# Crystals that contain sulfur and their calculated band gap and effective electron mass

For 12 crystals that contain sulfur, the table gives the band gap and effective electron mass. These are calculated values, obtained with r2SCAN+D4 in VASP 6.6.1. The crystal structures used here had been relaxed beforehand with PBEsol.

```
crystal,structure,band gap (eV),electron mass (mₑ)
NaBiSeS,R3m,1.694,0.228
LiBePS4,I-4,3.054,1.225
K7NaS4,P-43m,2.770,0.368
AlInS3,R32,2.215,0.169
Mg4Te2SeS,Cm,2.491,0.255
Li6HS2I,C2,3.583,0.465
K3Na5S4,P-43m,2.922,0.338
Mg4Te2SeS,P1,2.618,0.267
AlGaIn2S6,R3,1.565,0.142
Zn2Cd3Se2S3,Cm,1.590,0.143
K5Na3S4,P-43m,2.827,0.355
MgS,P6_3mc,4.162,0.275
```

Of all the crystals in the table, LiBePS4 has the largest effective electron mass, 1.225 mₑ, and AlGaIn2S6 the smallest, 0.142 mₑ. Crystals with a larger effective electron mass mostly have a larger band gap as well. One exception: K7NaS4 has a larger effective electron mass than MgS (0.368 mₑ against 0.275 mₑ), while its band gap is smaller (2.770 eV against 4.162 eV).